Shear modulus and Drude plasma energy: values for crystals that contain gold

Listed here are 12 crystals that contain gold with their shear modulus and Drude plasma energy. The values were calculated with r2SCAN, using the unnamed code.

| crystal | structure | shear modulus (GPa) | Drude plasma energy (eV) |
|---|---|---|---|
| AuSn3 | Cu3Au type | 4 | 8.20 |
| Au3Pd | Cu3Au type | 20 | 7.30 |
| LiAuGe | P6_3/mmc | 21 | 6.71 |
| AgAuSn2 | P-3m1 | 21 | 7.13 |
| ZnAu | CsCl type | 22 | 9.64 |
| AlCuAu2 | I-4m2 | 25 | 6.73 |
| AgAu | P4/mmm | 29 | 8.70 |
| AlGaAu | half-Heusler | 31 | 8.04 |
| YAu | CsCl type | 33 | 5.53 |
| AlGaAu | R-3m | 33 | 7.98 |
| LuAu | CsCl type | 43 | 6.24 |
| Cu3Au | Cu3Au type | 52 | 7.60 |

Sorting the crystals by Drude plasma energy leaves the shear modulus without any clear pattern. AuSn3 and AlGaAu (half-Heusler) have almost the same Drude plasma energy (8.20 eV and 8.04 eV), but their shear moduli differ clearly: 4 GPa against 31 GPa.